# Calculated band gaps of crystals that contain tellurium

For this exercise I calculated the band gaps of 14 crystals that contain tellurium with TASK, running GPAW, and collected the results in the table below. I took crystal structures that had already been relaxed with rev-vdW-DF2. The mean atomic mass in the table is not a result of the calculations. It follows from the formula alone.

\begin{tabular}{lrrr}
\hline
crystal & structure & mean atomic mass (u) & band gap (eV) \\
\hline
Zn5Sn3TeSe7 & Pm & 85.21 & 2.31 \\
CrSiTe3 & R-3 & 92.58 & 0.51 \\
As2TeO2 & R3m & 61.89 & 0.82 \\
Sb2TeO2 & R3m & 80.62 & 0.82 \\
MoTe2 & P6\_3/mmc & 117.05 & 1.01 \\
GaTe & P6\_3/mmc & 98.66 & 0.92 \\
WMoTe4 & P-6m2 & 131.70 & 1.00 \\
Mo4Te7S & Pm & 109.09 & 0.76 \\
Ge2Sn2TeSe2S & Pm & 87.54 & 0.94 \\
WMo3Te8 & P-6m2 & 124.37 & 0.97 \\
Bi2TeO2 & R3m & 115.51 & 0.88 \\
Sn3Pb5TeSe7 & Pm & 129.53 & 0.66 \\
Ge2Sn2TeS3 & Pm & 75.81 & 0.88 \\
GeBi2Sb2Te7 & P3m1 & 135.61 & 0.50 \\
\hline
\end{tabular}

Sorting the table by band gap does not bring the mean atomic mass values into any recognizable order. The 3 crystals that contain selenium have a mean band gap of 1.30 eV. For the others the mean is 0.82 eV. Calculations of this kind do not tell us whether all of these crystals can be made, and some of them exist only on paper.